For 14 films with (111) faces, the surface energy and mean nearest-neighbour distance were calculated with MEAM in LAMMPS. The values are collected in the following table.

```
crystal,crystal structure,film,surface energy (J/m²),mean nearest-neighbour distance (Å)
W(111),bcc,7.3 Å,4.0,2.6025
Ir(111),fcc,11.1 Å,2.8,2.7153
Rh(111),fcc,4.4 Å,2.6,2.6870
Fe(111),bcc,4.9 Å,2.5,2.4039
Fe3Pt(111),Cu3Au type,6.4 Å,2.3,2.5790
TiCo3(111),Cu3Au type,4.1 Å,2.3,2.4082
VPt3(111),Cu3Au type,6.7 Å,2.1,2.6890
Fe3Pd(111),Cu3Au type,6.4 Å,2.0,2.5835
Pt(111),fcc,6.8 Å,1.7,2.7700
Ni(111),fcc,10.2 Å,1.6,2.4709
Ni3Cu(111),Cu3Au type,8.1 Å,1.4,2.4726
CoCu3(111),Cu3Au type,8.2 Å,1.3,2.5004
Ag(111),fcc,7.0 Å,0.8,2.8413
Al(111),fcc,16.2 Å,0.6,2.8600
```

No clear trend connects the surface energy with the mean nearest-neighbour distance among these crystals. With 2.8600 Å, the mean nearest-neighbour distance of Al(111) is the largest in the table. That of Fe(111), 2.4039 Å, is the smallest.